## Calculated density, volume per atom and Fermi velocity of crystals that contain tantalum

For 10 crystals that contain tantalum, the density, volume per atom and Fermi velocity given below were obtained from SCAN calculations carried out in GPAW. The mean atomic mass listed in the table is obtained from the formula and does not depend on the calculations.

| crystal | density (g/cm³) | volume per atom (Å³) | mean atomic mass (u) | mean Fermi velocity (×10⁵ m/s) |
|---|---|---|---|---|
| TiTaRu2 (Heusler) | 12.0 | 14.928 | 107.7 | 3.468 |
| TaRu (CsCl type) | 15.1 | 15.492 | 141.0 | 3.515 |
| TiTaW2 (Pmmm) | 15.4 | 16.065 | 149.1 | 4.824 |
| TaRuGe (P-6m2) | 13.1 | 15.023 | 118.2 | 6.374 |
| TaC (P6_3/mmc) | 12.4 | 12.892 | 96.5 | 6.428 |
| TaSi (I-4m2) | 10.6 | 16.431 | 104.5 | 6.862 |
| TaC (zinc blende) | 11.6 | 13.766 | 96.5 | 7.623 |
| TaB2 (P6/mmm) | 12.4 | 9.008 | 67.5 | 9.201 |
| TaC (rock salt) | 14.6 | 10.988 | 96.5 | 10.059 |
| TaN (rock salt) | 15.4 | 10.508 | 97.5 | 10.664 |

A larger volume per atom is, for most entries, accompanied by a higher mean atomic mass. One exception concerns TaC (P6_3/mmc) and TaN. The volume per atom is larger for TaC (P6_3/mmc) (12.892 Å³) than for TaN (10.508 Å³), whereas the mean atomic mass is lower for TaC (P6_3/mmc) (96.5 u) than for TaN (97.5 u). The volume per atom ranges from 9.008 Å³ for TaB2 to 16.431 Å³ for TaSi.